### Computed shear modulus and elastic constant C13 of crystals of space group I-4m2 that contain germanium

We look at 9 crystals of space group I-4m2 that contain germanium in this table. The shear modulus and elastic constant C13 were calculated with PBE, using GPAW.

| crystal | shear modulus (GPa) | C13 (GPa) |
|---|---|---|
| SiGeO4 | 110 | 138.88 |
| Si2Ge3Sn | 45 | 41.03 |
| HfGeO4 | 60 | 132.00 |
| Ti3Pt3SiGe2 | 62 | 129.40 |
| CeCuAgGe2 | 46 | 66.70 |
| SiGe | 55 | 47.16 |
| GeSnO4 | 63 | 116.08 |
| Si2Ge3Pb | 35 | 37.21 |
| ZrGeO4 | 56 | 128.44 |

Compare the elastic constant C13 with the shear modulus. On the whole, a higher elastic constant C13 comes with a higher shear modulus. Compare HfGeO4 with GeSnO4. The elastic constant C13 is 132.00 GPa for HfGeO4 and 116.08 GPa for GeSnO4. By the tendency, you would expect the opposite of what we find: the shear modulus of HfGeO4 is lower, 60 GPa against 63 GPa.